**Band gap on the k-point mesh and maximum atomic spin moment of crystals of space group P2_1**

This table brings together 16 crystals of space group P2_1 and their band gap on the k-point mesh and maximum atomic spin moment. The numbers come from PBE+U calculations run in VASP. Zero stands for any gap under 0.1 eV.

| crystal | gap on the k-point mesh (eV) | max. spin moment of an atom (μB) |
|---|---|---|
| Sr2Fe2GeO7 | 3.0 | 4.2 |
| KGdGeS4 | 2.4 | 6.9 |
| Sr2MnCr3O8 | 1.3 | 4.5 |
| YMgV2O6 | 1.2 | 1.9 |
| Ba2InFeF9 | 2.6 | 3.8 |
| TaVBi3O9 | 1.7 | 1.0 |
| NiCuAs2O7 | 0.6 | 1.8 |
| Ba2Al3NiO8 | 2.1 | 2.1 |
| Ba2LaMnO5 | 1.6 | 3.8 |
| TlFeOF3 | 0.0 | 4.3 |
| Ba2Ga3CoO8 | 1.7 | 3.0 |
| SrLaMn4O7 | 0.6 | 4.5 |
| LiVAs2O7 | 2.3 | 1.9 |
| VCu2SiO5 | 0.0 | 1.9 |
| ZnCr2Co2O8 | 0.2 | 2.7 |
| NaCrOF3 | 0.8 | 2.3 |

For these crystals, the band gap on the k-point mesh and the maximum atomic spin moment appear to vary independently of each other.